Crystals of space group Pmmm: lattice parameter c and Young's modulus

We used VASP with LDA to calculate the lattice parameter c and Young's modulus of 12 crystals of space group Pmmm. The table shows what came out.

| crystal | c (Å) | Young's modulus (GPa) |
|---|---|---|
| ScAl2InN4 | 6.0895 | 381.43 |
| Sc2AlInN4 | 6.2333 | 373.61 |
| YSc2AlN4 | 6.2484 | 358.88 |
| BaSrTiSnO6 | 5.6438 | 269.82 |
| VWSi2 | 4.3364 | 250.36 |
| BaCaTiRuO6 | 5.5722 | 247.37 |
| FeNi2Pt | 5.1743 | 246.60 |
| NbCoRuMo | 3.9344 | 234.01 |
| TiMoSi2 | 4.3726 | 224.21 |
| TiTaSi2 | 4.4382 | 198.36 |
| TiNbSi2 | 4.4319 | 173.34 |
| HfVSi2 | 4.2489 | 158.62 |

Crystals with a larger lattice parameter c mostly also have a higher Young's modulus. One case that goes against this is TiTaSi2 compared with VWSi2. With a lattice parameter c of 4.4382 Å against 4.3364 Å, TiTaSi2 has the larger lattice parameter c, but its Young's modulus of 198.36 GPa is lower than the 250.36 GPa of VWSi2.

The 3 crystals that contain aluminium have a mean Young's modulus of 371.31 GPa, compared with 222.52 GPa for the others. Looking at the Young's modulus, the two ends are ScAl2InN4 (381.43 GPa) and HfVSi2 (158.62 GPa).